## Crystals that contain cobalt: formation energy and maximum atomic spin moment

Below are the calculated formation energy and maximum atomic spin moment of 11 crystals that contain cobalt. The calculations used PBEsol as implemented in VASP.

```
crystal	structure	formation energy (eV/atom)	max. spin moment of an atom (μB)
InCoAu2	P3m1	0.203	1.5
Ca6Ti2ZnCoO12	R32	-2.758	2.5
CoNi6Sn	P4/mmm	-0.079	1.7
EuCo2P2	I4/mmm	-1.035	6.4
InCo4Bi	P-6m2	0.379	1.3
CoNiCu4	R-3m	0.617	1.4
La2MnCoPb2	P-4m2	-0.178	3.5
Co3Ni3Pd4	Cm	0.060	1.9
MnFeCo	Cmmm	0.082	2.4
Co7Ir	P-6m2	0.061	1.6
FeCo3Ni2	P3m1	0.017	2.3
```

The maximum atomic spin moment ranges from 1.3 μB for InCo4Bi to 6.4 μB for EuCo2P2. In most pairs of crystals, the one with the larger maximum atomic spin moment has the lower formation energy. The tendency does not hold for MnFeCo and CoNi6Sn. Although the maximum atomic spin moment of MnFeCo is larger (2.4 μB compared with 1.7 μB), its formation energy of 0.082 eV/atom is higher than the -0.079 eV/atom of CoNi6Sn.